# Effective electron mass and band gap of crystals that contain yttrium

We calculated effective electron mass and band gap for 17 crystals that contain yttrium. All values come from r2SCAN calculations carried out in the unnamed plane-wave code.

\begin{tabular}{lrr}
\hline
crystal & electron mass (mₑ) & band gap (eV) \\
\hline
YAlIn2O6 (R3) & 0.33 & 3.21 \\
YAlO3 (R32) & 0.56 & 4.84 \\
Y2Sc3InN6 (Pm) & 0.50 & 1.47 \\
PaYO4 (I4\_1/amd) & 2.10 & 3.22 \\
YSc4GaN6 (Cmmm) & 0.30 & 0.61 \\
YAlGa2N4 (R3m) & 0.39 & 1.26 \\
Y2ScCu2AgO6 (C2) & 0.74 & 2.69 \\
YSc2InN4 (I-4m2) & 0.34 & 1.17 \\
YIn2N3 (Cmcm) & 0.24 & 0.86 \\
YSc3Ga2N6 (P3m1) & 0.33 & 0.68 \\
YGa2N3 (Cmcm) & 0.41 & 1.20 \\
Y2NiO4 (I4/mmm) & 0.54 & 1.09 \\
YSc4BN6 (P3m1) & 0.35 & 1.11 \\
LaLu2YO6 (P4/mmm) & 0.77 & 1.44 \\
Y2Sc3Al2InN8 (Pmm2) & 0.36 & 1.09 \\
YScAlN3 (Cc) & 0.83 & 2.62 \\
Y4P2Te3 (P-43m) & 0.28 & 0.33 \\
\hline
\end{tabular}

The band gap ranges from 0.33 eV for Y4P2Te3 to 4.84 eV for YAlO3. Crystals with a larger band gap tend to have a larger effective electron mass as well, though not in every case. A departure from this pattern is seen for YAlIn2O6 and Y2NiO4. Their band gaps are 3.21 eV and 1.09 eV, so YAlIn2O6 has the larger band gap, but the effective electron masses are 0.33 mₑ and 0.54 mₑ, so the effective electron mass of YAlIn2O6 is smaller. The mean band gap is 2.75 eV for the 6 crystals that contain oxygen and 1.13 eV for all other entries.